On the Young's modulus and elastic constant C33 of crystals of space group R-3m

This table holds calculated Young's modulus and elastic constant C33 for 10 crystals of space group R-3m, obtained with PET-MAD-S 1.6 in UPET. Unlike the other columns, the mean atomic mass was fixed by the formula alone.

```
crystal    mean atomic mass (u)  Young's modulus (GPa)  C33 (GPa)
Ti6NbN7                   34.15                 366.80      400.1
YTaC2                     73.47                 339.67      375.7
W2Mo5                    121.06                 258.13      332.0
AlCu2Ag                   65.49                  92.05      236.9
ZrHfH4                    45.62                  70.13      173.8
Pb2IN                    138.83                  52.13       92.8
Mg4GaSb                   48.12                  78.13       91.7
Sn2SeS                    87.11                  68.73       73.6
BaPbCl2F2                 75.57                  23.24       39.1
Cs2HF                     71.46                  22.22       22.4
```

On the whole, the Young's modulus rose with the elastic constant C33, though not in every case. ZrHfH4 and Mg4GaSb went against this. ZrHfH4 had the higher elastic constant C33, 173.8 GPa against 91.7 GPa, but its Young's modulus, 70.13 GPa, was lower than the 78.13 GPa of Mg4GaSb. Ti6NbN7 had the highest Young's modulus, 366.80 GPa, and Cs2HF the lowest, 22.22 GPa.